# Point defects in crystals that contain bismuth: computed maximum gap near the Fermi level and distance to the site's neighbours

Here are the calculated maximum gap near the Fermi level and distance to the site's neighbours for 9 point defects in crystals that contain bismuth, obtained with r2SCAN+D3(BJ) in the unnamed code.

```json
[
  {"crystal": "Hg3Bi2S2Cl8", "crystal structure": "C2/m", "defect": "25% Pb", "max. gap near the Fermi level (eV)": 3.043, "mean distance to neighbours (Å)": 2.83},
  {"crystal": "BiI", "crystal structure": "C2/m", "defect": "Br-doped, cell of 24 atoms", "max. gap near the Fermi level (eV)": 1.026, "mean distance to neighbours (Å)": 2.95},
  {"crystal": "Bi2S2O", "crystal structure": "P4/nmm", "defect": "12.5% P", "max. gap near the Fermi level (eV)": 0.888, "mean distance to neighbours (Å)": 2.57},
  {"crystal": "Ag2BiO3", "crystal structure": "Pc", "defect": "Pd-doped, cell of 24 atoms", "max. gap near the Fermi level (eV)": 0.872, "mean distance to neighbours (Å)": 2.02},
  {"crystal": "BiSbTeSe2", "crystal structure": "R3m", "defect": "P-doped, cell of 35 atoms", "max. gap near the Fermi level (eV)": 0.797, "mean distance to neighbours (Å)": 3.02},
  {"crystal": "BiSb3Te6", "crystal structure": "P1", "defect": "As-doped, cell of 30 atoms", "max. gap near the Fermi level (eV)": 0.419, "mean distance to neighbours (Å)": 3.02},
  {"crystal": "BiSb3Te5Se", "crystal structure": "R3m", "defect": "I-doped, cell of 40 atoms", "max. gap near the Fermi level (eV)": 0.223, "mean distance to neighbours (Å)": 3.22},
  {"crystal": "Al4Bi2O9", "crystal structure": "Pbam", "defect": "Se-doped, cell of 30 atoms", "max. gap near the Fermi level (eV)": 2.349, "mean distance to neighbours (Å)": 2.46},
  {"crystal": "Bi3Te2S", "crystal structure": "P-3m1", "defect": "I-doped, cell of 36 atoms", "max. gap near the Fermi level (eV)": 0.261, "mean distance to neighbours (Å)": 3.24}
]
```

Crystals with a larger distance to the site's neighbours mostly have a smaller maximum gap near the Fermi level, though not without exceptions. Compare Hg3Bi2S2Cl8 with 25% Pb with Pd-doped Ag2BiO3: distance to the site's neighbours 2.83 Å against 2.02 Å, maximum gap near the Fermi level 3.043 eV against 0.872 eV. The distance to the site's neighbours of Hg3Bi2S2Cl8 with 25% Pb is larger, and still its maximum gap near the Fermi level is larger. Of the crystals in the table, I-doped Bi3Te2S has the largest distance to the site's neighbours, 3.24 Å, and Pd-doped Ag2BiO3 the smallest distance to the site's neighbours, 2.02 Å. Of the crystals, 3 contain oxygen. Their mean distance to the site's neighbours is 2.35 Å, that of the others 3.05 Å.